**Band gaps computed for crystals of space group Cmcm**

Table 1 gives calculated values of band gaps for 8 crystals of space group Cmcm. The calculations used r2SCAN and were run in VASP. The crystal structures were relaxed beforehand with rev-vdW-DF2. The mean atomic mass is included for reference. It is obtained from the formula rather than computed.

```
crystal  band gap (eV)  mean atomic mass (u)
HgS              0.000                116.33
ZrH4             1.845                 19.05
PbSe             1.109                143.09
PbTe             0.887                167.40
PbS              1.401                119.63
SnSe             0.368                 98.84
MoO3             0.331                 35.99
SnS              0.421                 75.38
```

No systematic trend links the band gap to the mean atomic mass in this set.